### Band gaps of crystals that contain indium

We ran optB88-vdW calculations in CP2K 2026.2 on 9 crystals that contain indium, and the table shows the resulting band gaps. The geometries were taken from an earlier relaxation with PBE+D3(BJ). The mean atomic mass is not a result of the calculations but follows directly from the chemical formula.

\begin{tabular}{lrrr}
\hline
crystal & structure & mean atomic mass (u) & band gap (eV) \\
\hline
NbInP2I2 & P2/m & 87.2 & 0.00 \\
In4SeS3 & P3m1 & 79.3 & 0.55 \\
GaInTeSe & Cm & 97.8 & 0.21 \\
GaIn3TeSe3 & Cm & 97.3 & 0.27 \\
InAuF4 & Cmmm & 64.6 & 0.00 \\
In2SeS & R3m & 85.2 & 0.39 \\
In6TeSe4S & Cm & 97.0 & 0.60 \\
In2Se3 & R-3m & 93.3 & 0.00 \\
Ga3InTe4 & P3m1 & 104.3 & 0.18 \\
\hline
\end{tabular}

Knowing the band gap of a crystal here does not tell you much about its mean atomic mass, since the two are not related in any obvious way. Splitting the table helps here: the 3 crystals that contain sulfur reach a mean band gap of 0.51 eV, and the remaining ones 0.11 eV. It should be kept in mind that some of these crystals exist only on paper, and calculations like these cannot show whether they can be made.